Here are 13 films that contain cadmium with their work function, density of states near the Fermi level and mean nearest-neighbour distance. The values come from r2SCAN calculations run in the unnamed plane-wave code.

| crystal | crystal structure | film | work function (eV) | DOS within 0.2 eV of the Fermi level (states/eV per atom) | mean nearest-neighbour distance (Å) |
|---|---|---|---|---|---|
| LiHf2Cd(110) | – | 9 Å, Li at the surface | 3.451 | 0.9 | 2.9224 |
| HfCd(110) | – | 9 Å, Cd at the surface | 3.806 | 0.8 | 2.9936 |
| Hf2GaCd(110) | – | 9 Å, Ga at the surface | 3.861 | 0.8 | 2.9577 |
| Li5Cd2(110) | – | 11 Å, Cd at the surface | 3.864 | 0.5 | 2.8710 |
| MnZn2CdO4(110) | – | 9 Å, Mn at the surface | 3.971 | 0.1 | 2.1132 |
| Hf2TlCd(110) | – | 9 Å, Tl at the surface | 4.010 | 0.9 | 3.0282 |
| ThCd2(11-20) | – | 8 Å, Th at the surface | 4.042 | 1.0 | 3.0576 |
| Hf4CdAu(110) | – | 9 Å, Cd at the surface | 4.283 | 1.0 | 2.8685 |
| Cd2TeSe(110) | – | 8 Å, Te at the surface | 4.758 | 0.2 | 2.7906 |
| Cd5HgO6(010) | C2/m | 15.0 Å | 4.841 | 0.1 | 2.2994 |
| Cd4TeS3(11-20) | R-3m | 5.8 Å | 5.012 | 0.4 | 2.7080 |
| CdSe(110) | rock salt | 6.0 Å | 5.018 | 0.3 | 2.7880 |
| CdGeAsP(11-20) | R3m | 6.1 Å | 5.159 | 0.4 | 2.4103 |

Going up in mean nearest-neighbour distance, the density of states near the Fermi level mostly goes up as well: a larger mean nearest-neighbour distance tends to come with a higher density of states near the Fermi level. HfCd(110) doesn't fit that tendency. Its mean nearest-neighbour distance is larger than that of Hf4CdAu(110) (2.9936 Å against 2.8685 Å), yet its density of states near the Fermi level is lower (0.8 states/eV per atom against 1.0 states/eV per atom).

Taking the 5 crystals that contain hafnium as one group, their mean density of states near the Fermi level is 0.9 states/eV per atom, while the other crystals average 0.4 states/eV per atom. Li5Cd2(110) and Hf4CdAu(110) are practically tied on mean nearest-neighbour distance (2.8710 Å vs. 2.8685 Å), while the density of states near the Fermi level differs clearly (0.5 states/eV per atom vs. 1.0 states/eV per atom).